The following table gives transverse speed of sound, maximum zone-centre phonon frequency without LO shift, shear modulus and formation energy for 12 crystals that contain niobium. Each value is a calculated one. The method is PBE, and the program is GPAW.

| crystal | structure | transverse speed of sound (km/s) | max. phonon at Γ, no LO shift (cm⁻¹) | shear modulus (GPa) | formation energy (eV/atom) |
|---|---|---|---|---|---|
| Cs2TaNbO6 | Fm-3m | 3.925 | 728 | 114.3 | -2.30 |
| K2NbSbO6 | Fm-3m | 4.769 | 808 | 113.9 | -2.04 |
| K2NbBiO6 | Fm-3m | 4.053 | 765 | 93.2 | -1.81 |
| TiNbP2 | Imm2 | 4.055 | 373 | 87.7 | -1.03 |
| NbAlRu2 | Heusler | 3.617 | 298 | 118.4 | -0.64 |
| NbAg3S4 | P-43m | 1.746 | 378 | 12.2 | -0.51 |
| NbMnAlCo | F-43m | 3.902 | 326 | 112.3 | -0.35 |
| TaNbTe8 | P422 | 1.700 | 212 | 20.4 | -0.29 |
| NbCo3 | Cu3Au type | 3.786 | 256 | 133.8 | -0.18 |
| NbW | CsCl type | 2.434 | 228 | 80.4 | -0.05 |
| TaNb | CsCl type | 2.012 | 191 | 51.1 | 0.00 |
| NbCu | P4/mmm | 2.490 | 227 | 53.5 | 0.08 |

There is an inverse trend between the formation energy and the maximum zone-centre phonon frequency without LO shift. Crystals with a higher formation energy mostly show a lower maximum zone-centre phonon frequency without LO shift. NbW and TaNbTe8 go against this trend. NbW has the higher formation energy of the two, -0.05 eV/atom against -0.29 eV/atom. Yet its maximum zone-centre phonon frequency without LO shift is higher: 228 cm⁻¹ against 212 cm⁻¹. A mean maximum zone-centre phonon frequency without LO shift of 767 cm⁻¹ holds for the 3 crystals that contain oxygen. The other crystals have a mean maximum zone-centre phonon frequency without LO shift of 277 cm⁻¹.